## Transverse speed of sound and shear modulus of crystals of space group P4/mmm: calculated values

Each row of the table is one of 10 crystals of space group P4/mmm. The columns give transverse speed of sound and shear modulus, calculated with PBEsol and the program VASP.

```
crystal,transverse speed of sound (km/s),shear modulus (GPa)
TlCd,0.7,5
CsKI2,1.2,5
CdCoO2,2.3,38
Al3NiAg2,2.5,41
Sr2TeO,2.5,30
TaAlIr2,2.9,144
AlIrMo2,3.1,110
ScZrRu2,3.1,82
CsNaNb2O6,4.4,108
BaCaTi2O6,4.5,103
```

There is a general trend between the transverse speed of sound and the shear modulus. It is not strict, but a higher transverse speed of sound mostly means a higher shear modulus. BaCaTi2O6 and TaAlIr2 run against this tendency. Although BaCaTi2O6 has the higher transverse speed of sound (4.5 km/s, compared with 2.9 km/s for TaAlIr2), its shear modulus of 103 GPa is lower than the 144 GPa of TaAlIr2.